# Crystals of four elements and their effective hole mass, formation energy and minimum direct gap

This table collects calculated effective hole mass, formation energy and minimum direct gap for 12 crystals of four elements, obtained with PBEsol as implemented in VASP 6.6.1. From the formula alone follows the mean atomic mass, so this column is not a calculated result.

| crystal | hole mass (mₑ) | formation energy (eV/atom) | minimum direct gap (eV) | mean atomic mass (u) |
|---|---|---|---|---|
| Na4TlBrCl4 (R-3m) | 4.164 | −1.62 | 3.837 | 51.80 |
| ZrHf2SiO8 (Cmmm) | 2.233 | −3.30 | 2.608 | 50.36 |
| La2ScAlO6 (P-6m2) | 2.101 | −3.37 | 3.328 | 44.58 |
| Nb2SnPb3O9 (P-3m1) | 1.467 | −1.88 | 1.518 | 71.34 |
| TiZnBi2O6 (R3) | 1.424 | −1.90 | 2.751 | 62.72 |
| Ba3Zr2SnO9 (P4/mmm) | 1.276 | −3.07 | 2.956 | 57.14 |
| ZrGe2SnO6 (Pm) | 1.173 | −1.88 | 2.794 | 45.12 |
| Sr2VAlO6 (Fm-3m) | 1.055 | −2.98 | 1.342 | 34.92 |
| NaAsBrN (R3m) | 0.603 | −0.24 | 1.689 | 47.96 |
| Ca6SeSO4 (P-3m1) | 0.552 | −2.61 | 1.687 | 34.62 |
| YSc2InN4 (C2/m) | 0.529 | −1.43 | 1.238 | 43.71 |
| ZnCd3Se2S2 (R3m) | 0.213 | −0.59 | 0.527 | 78.08 |

In general, a larger effective hole mass goes with a larger minimum direct gap in this table, though not in every case. For ZrHf2SiO8 and Ba3Zr2SnO9, the tendency is reversed. Although ZrHf2SiO8 has the larger effective hole mass (2.233 mₑ against 1.276 mₑ), its minimum direct gap of 2.608 eV is smaller than that of Ba3Zr2SnO9, 2.956 eV. Nb2SnPb3O9 and ZrGe2SnO6 also depart from the tendency. The effective hole mass of Nb2SnPb3O9 is larger (1.467 mₑ versus 1.173 mₑ), but its minimum direct gap of 1.518 eV is smaller than the 2.794 eV of ZrGe2SnO6. The minimum direct gap ranges from 0.527 eV for ZnCd3Se2S2 to 3.837 eV for Na4TlBrCl4.

Not all of these crystals need to be makeable, and calculations of this kind do not settle the question. Some exist only on paper.